# Computed distance to the site's neighbours and change in volume per atom: point defects in crystals that contain titanium

For this exercise we took 19 point defects in crystals that contain titanium and calculated their distance to the site's neighbours and change in volume per atom with PET-MAD-S 1.6, using UPET 0.3.1. The results are in the table.

\begin{tabular}{lrrrr}
\hline
crystal & crystal structure & defect & mean distance to neighbours (Å) & change in volume (\%) \\
\hline
Ti3TaSi4 & Pmmm & 6.25\% As & 2.889 & 1.361 \\
Ti2SiGe & Cmmm & 6.25\% Nb & 2.836 & 0.518 \\
TiSi & Cmmm & Hf-doped, cell of 32 atoms & 2.831 & 1.194 \\
HfTiSi2 & P2\_1/m & 12.5\% Zr, +3\% biaxial strain in the (100) plane & 2.760 & 0.168 \\
TiTaSi4 & P2/c & 25\% Zr & 2.739 & 2.384 \\
Ti2Pd & I4/mmm & 11.1\% Pt & 2.725 & -0.051 \\
Ti3IrSi4 & Pm & 12.5\% Ge & 2.635 & 1.584 \\
TiSi2 & Cmcm & 25\% Ge & 2.615 & 3.238 \\
TiCo6W & P4/mmm & Zr-doped, cell of 32 atoms & 2.578 & 1.452 \\
ZrTi3Si8 & Amm2 & 6.25\% Ge & 2.542 & 0.763 \\
Ti3CN2 & P-3m1 & 25\% P & 2.537 & 8.910 \\
ZrHfTiN3 & P3m1 & 8.33\% P & 2.434 & 4.780 \\
HfTi2N3 & P-3m1 & 16.7\% O & 2.274 & 0.291 \\
ZrTi3N4 & Cmmm & 25\% O & 2.268 & 0.890 \\
Ti2TaAlC2 & P6\_3/mmc & 8.33\% Mg & 2.232 & 0.778 \\
Ti3GeC2 & P6\_3/mmc & 25\% B & 2.221 & 2.050 \\
Ti4TaC5 & R-3m & 20\% N & 2.217 & -0.850 \\
Ti6CN5 & C2/m & 20\% O & 2.195 & 0.211 \\
Ti3SiB2 & P6\_3/mmc & 8.33\% N & 2.147 & -1.211 \\
\hline
\end{tabular}

We also compared the change in volume per atom with the distance to the site's neighbours, but in this table the two showed no clear relation. The change in volume per atom was largest for Ti3CN2 with 25% P at 8.910 % and smallest for Ti3SiB2 with 8.33% N at -1.211 %. It was also useful to average by group. For the 5 crystals that contain nitrogen, the mean change in volume per atom came to 3.016 %, compared with 0.956 % for the remaining crystals.